Computed band gap and density for a set of crystals that contain indium

For 10 crystals that contain indium, the table reports the band gap and density. All entries come from PBE+D3(BJ) calculations that we run in VASP.

| crystal | band gap (eV) | density (g/cm³) |
|---|---|---|
| Al3InP4 (I-42m) | 1.7 | 3.10 |
| InSb2Se4Br (C2/m) | 0.9 | 5.80 |
| InS (P-6m2) | 0.7 | 4.66 |
| In8Se5S3 (P3m1) | 0.4 | 5.21 |
| In8Te3Se3S2 (P3m1) | 0.1 | 5.40 |
| GaIn5Bi5As (Pmm2) | 0.0 | 8.74 |
| VInSe2S2 (P-6m2) | 0.0 | 5.36 |
| VInTe4 (P-6m2) | 0.0 | 6.96 |
| InS (NiAs type) | 0.0 | 5.50 |
| InBi3Te3 (R3m) | 0.0 | 8.30 |

For the 3 entries that contain tellurium, the average band gap comes to 0.0 eV, while the remaining entries average 0.5 eV. The band gap and the density run in opposite directions: where the band gap is larger, the density is usually lower. The trend does not hold for InSb2Se4Br and VInSe2S2. Although the band gap of InSb2Se4Br is larger (0.9 eV against 0.0 eV), its density is higher (5.80 g/cm³ against 5.36 g/cm³).